Below are densities of states near the Fermi level of 15 crystals of three elements. We calculated them with SIESTA at the PBE+SOC level. Structure relaxation was done separately, with PBEsol. The column for mean atomic mass comes from the formula alone.

| crystal | structure | mean atomic mass (u) | DOS within 0.2 eV of the Fermi level (states/eV per atom) |
|---|---|---|---|
| BaNi2As2 | C2/m | 81 | 0.695 |
| HfTi3N2 | Amm2 | 58 | 0.464 |
| Hg4Se3S | Pm-3m | 134 | 0.463 |
| LiPd2Ge | Heusler | 73 | 0.428 |
| TiNb4N5 | Immm | 49 | 0.363 |
| ZrNb4N5 | Immm | 53 | 0.358 |
| HfNb4N5 | Immm | 62 | 0.345 |
| AlMoN2 | P-3m1 | 38 | 0.280 |
| Si5Ge2C3 | I-4m2 | 32 | 0.209 |
| CsTlH2 | R-3m | 85 | 0.181 |
| Ge2Sn3C | Imm2 | 86 | 0.103 |
| Ge2Sn3Pb | Imm2 | 118 | 0.099 |
| Si3Ge2C | Imm2 | 40 | 0.081 |
| NaZnSb | P4/nmm | 70 | 0.070 |
| Si2Sn3C3 | Pm | 56 | 0.055 |

Knowing the density of states near the Fermi level tells little about the mean atomic mass here.